**Basal-plane product of resistivity and mean free path and mean nearest-neighbour distance across crystals that contain hafnium**

The rows hold 11 crystals that contain hafnium. Their basal-plane product of resistivity and mean free path and mean nearest-neighbour distance are calculated values, obtained with PBEsol in GPAW. The mean atomic mass was not computed. It is read off the chemical formula.

| crystal | mean atomic mass (u) | basal-plane product of resistivity and mean free path (×10⁻¹⁶ Ω m²) | mean nearest-neighbour distance (Å) |
|---|---|---|---|
| Hf2CO (R-3m) | 96.2 | 9.46 | 2.2611 |
| Hf2Hg (I4/mmm) | 185.9 | 11.57 | 3.0249 |
| Hf2C (R-3m) | 123.0 | 12.55 | 2.2573 |
| HfMoN (P3m1) | 96.1 | 14.23 | 2.1449 |
| HfMoCN (P3m1) | 75.1 | 11.26 | 2.1988 |
| HfTiGe2 (P4/mmm) | 92.9 | 33.60 | 2.6340 |
| ZrHfAsC (P4/mmm) | 89.2 | 12.84 | 2.5259 |
| ZrHf2C3 (P-3m1) | 80.7 | 28.57 | 2.3139 |
| HfTaCN (P3m1) | 96.4 | 28.29 | 2.2189 |
| HfTaC2 (R-3m) | 95.9 | 10.38 | 2.2478 |
| Hf2CN (R-3m) | 95.7 | 10.14 | 2.2781 |

Here the basal-plane product of resistivity and mean free path of a crystal does not help to predict its mean atomic mass.

A calculation like this says nothing about synthesis. Some of these crystals exist only on paper.